## Crystals of space group P6_222: densities

The table lists the densities of 9 crystals of space group P6_222, calculated with PET-OMAD-S in UPET 0.3.1. Unlike the other columns, the mean atomic mass comes from the formula alone.

```
crystal  density (g/cm³)  mean atomic mass (u)
SiO2               2.400                    20
GeO2               3.526                    35
Mg2Ni              3.572                    36
SnO2               3.707                    50
LaAl2B             4.653                    51
NbSi2              5.730                    50
MoC2               7.716                    40
TaAl2              7.943                    78
TaGe2             11.426                   109
```

TaGe2 has the highest density (11.426 g/cm³), while SiO2 has the lowest density (2.400 g/cm³). As a tendency, a higher mean atomic mass goes with a higher density. LaAl2B and MoC2 run against this: LaAl2B has the higher mean atomic mass (51 u against 40 u), yet its density is lower, 4.653 g/cm³ against 7.716 g/cm³. The larger volume per atom of LaAl2B (18.174 Å³, against 8.606 Å³ for MoC2) fully accounts for its lower density, even though its atoms are heavier. Density is simply mean atomic mass over volume per atom.